Table of Fermi velocity and density of states near the Fermi level for crystals of two elements

Calculations with PBE in CP2K gave the Fermi velocity and density of states near the Fermi level of the 10 crystals of two elements listed here. Before these calculations, all structures had been relaxed using PBE+D3(BJ).

```
crystal,structure,mean Fermi velocity (×10⁵ m/s),DOS within 0.2 eV of the Fermi level (states/eV per atom)
TaTe2,R-3m,5.13,0.62
CrN,I4/mmm,3.10,0.64
WGe2,I4/mmm,4.75,0.28
WS3,ReO3 type,5.45,0.63
TiN,I4/mmm,3.76,0.62
NbSe2,R3m,2.65,0.86
WP2,I4/mmm,6.95,0.54
WN,I4/mmm,3.81,0.40
MoN,I4/mmm,4.76,0.47
WSe3,ReO3 type,5.97,0.69
```

The highest Fermi velocity was calculated for WP2, at 6.95 ×10⁵ m/s, and the lowest Fermi velocity for NbSe2, at 2.65 ×10⁵ m/s. Sorting the crystals by density of states near the Fermi level left their values of Fermi velocity without any clear pattern.